We calculated the densities of 12 crystals that contain hydrogen at the SevenNet-l3i5 level with SevenNet 0.13.0. The values are listed in the table below. The mean atomic mass listed in the table is not a calculated quantity but follows directly from the chemical formula.

| crystal | structure | mean atomic mass (u) | density (g/cm³) |
|---|---|---|---|
| Ta2AgHO6 | R3 | 56.68 | 7.3 |
| AlTlH4 | P4/mmm | 39.23 | 5.1 |
| MgInHC | P4/mmm | 38.04 | 5.0 |
| MoSiH2O6 | R-3 | 22.20 | 4.7 |
| Cu2H3IO3 | R-3m | 33.89 | 4.6 |
| MgGaHC | P4/mmm | 26.76 | 4.2 |
| GaSnH5 | Immm | 27.64 | 4.0 |
| LaY2H6F3 | R-3m | 31.65 | 3.5 |
| NaZnP2HO7 | P-1 | 21.94 | 3.2 |
| MgAlHC | P4/mmm | 16.08 | 2.8 |
| Na2HIO | Pnma | 37.98 | 2.5 |
| KMgH3 | cubic perovskite | 13.29 | 1.7 |

The mean atomic mass and the density are positively correlated in this set, in that a higher mean atomic mass usually goes together with a higher density. The trend does not hold for Na2HIO and MoSiH2O6. The mean atomic mass is higher for Na2HIO (37.98 u) than for MoSiH2O6 (22.20 u), but the density of Na2HIO, 2.5 g/cm³, is lower than the 4.7 g/cm³ of MoSiH2O6. The volume per atom is 25.22 Å³ for Na2HIO and 7.89 Å³ for MoSiH2O6. This difference outweighs the heavier atoms of Na2HIO, which is why Na2HIO is the less dense crystal, density being the ratio of mean atomic mass to volume per atom.